### Computed band gap and volume per atom for a set of crystals that contain germanium

We report the band gap and volume per atom of 9 crystals that contain germanium, calculated at the r2SCAN level with GPAW.

| crystal | band gap (eV) | volume per atom (Å³) |
|---|---|---|
| NaGeI3 (R3m) | 1.3 | 45.463 |
| HfGeO4 (P6_3mc) | 5.2 | 25.455 |
| Si3Ge3Sn2 (Pm) | 0.0 | 24.592 |
| Si2Ge (Imm2) | 0.7 | 21.023 |
| Si7Ge (Pm) | 0.5 | 20.511 |
| VGe2B (P3m1) | 0.0 | 15.278 |
| Pd2SiGe (P4mm) | 0.0 | 15.037 |
| Si3GeC2 (Cc) | 0.4 | 13.350 |
| NbCo6Si2Ge4 (P-6m2) | 0.0 | 12.304 |

Among the 6 crystals that contain silicon, the mean band gap is 0.3 eV. The remaining crystals have a mean of 2.2 eV. A larger band gap is, for the most part, accompanied by a larger volume per atom. One exception is Si3GeC2 relative to Si3Ge3Sn2. The band gap is 0.4 eV for Si3GeC2 and 0.0 eV for Si3Ge3Sn2, but the volume per atom of Si3GeC2, 13.350 Å³, is smaller than the 24.592 Å³ of Si3Ge3Sn2.